For 10 crystals of space group P3m1, volume per atom, basal-plane phonon-limited resistivity at 300 K and density of states near the Fermi level were calculated with r2SCAN, using the unnamed plane-wave code. The table gives the results. No calculation went into the mean atomic mass. It is taken from the formula.

```
crystal,volume per atom (Å³),mean atomic mass (u),basal-plane phonon-limited resistivity at 300 K (μΩ cm),DOS within 0.2 eV of the Fermi level (states/eV per atom)
HfTi2CN2,10.5,52.4,25.65,0.355
NbVBC,10.5,41.7,14.64,0.439
VMoC,11.6,53.0,14.09,0.471
V3WSi2C2,11.6,52.1,39.28,0.552
V3Al2WC2,12.2,51.8,14.93,0.540
Ta3VN2,12.7,103.6,28.14,0.493
NbMoN,13.0,67.6,44.62,0.619
TaNb2WC2,13.6,95.8,21.10,0.336
Al3NiAg,15.4,49.5,5.82,0.186
In3NiPd,18.8,101.9,7.16,0.297
```

44.62 μΩ cm for NbMoN is the highest basal-plane phonon-limited resistivity at 300 K listed. The lowest is 5.82 μΩ cm, for Al3NiAg. The table shows a tendency: a higher basal-plane phonon-limited resistivity at 300 K goes mostly with a higher density of states near the Fermi level. The tendency does not always hold. For TaNb2WC2, the basal-plane phonon-limited resistivity at 300 K is higher than for VMoC (21.10 μΩ cm against 14.09 μΩ cm), and still its density of states near the Fermi level is lower (0.336 states/eV per atom against 0.471 states/eV per atom). Of the crystals listed, 3 contain nitrogen. For them the basal-plane phonon-limited resistivity at 300 K averages 32.80 μΩ cm. The remaining crystals average 16.72 μΩ cm.